Crystals that contain fluorine and their Poisson's ratio, elastic constant C11 and mean nearest-neighbour distance

Below you'll find 6 crystals that contain fluorine with their Poisson's ratio, elastic constant C11 and mean nearest-neighbour distance. These are calculated values. The method was r2SCAN, run in VASP 6.6.1.

```
crystal                   Poisson's ratio  C11 (GPa)  mean nearest-neighbour distance (Å)
KCoF3 (cubic perovskite)           0.3927        109                                2.184
ZrVF6 (Fm-3m)                      0.3211        224                                2.023
CaF2 (fluorite)                    0.2878        171                                2.360
KF (rock salt)                     0.2829         80                                2.658
CsGeI2F (P4/mmm)                   0.2695         54                                2.874
CuGePF (P4/mmm)                    0.2552        137                                2.220
```

Crystals with a higher elastic constant C11 mostly have a smaller mean nearest-neighbour distance. It is a tendency, not a strict rule. CaF2 and KCoF3 go against this. CaF2 has the higher elastic constant C11, 171 GPa against 109 GPa. Yet its mean nearest-neighbour distance is larger, 2.360 Å against 2.184 Å.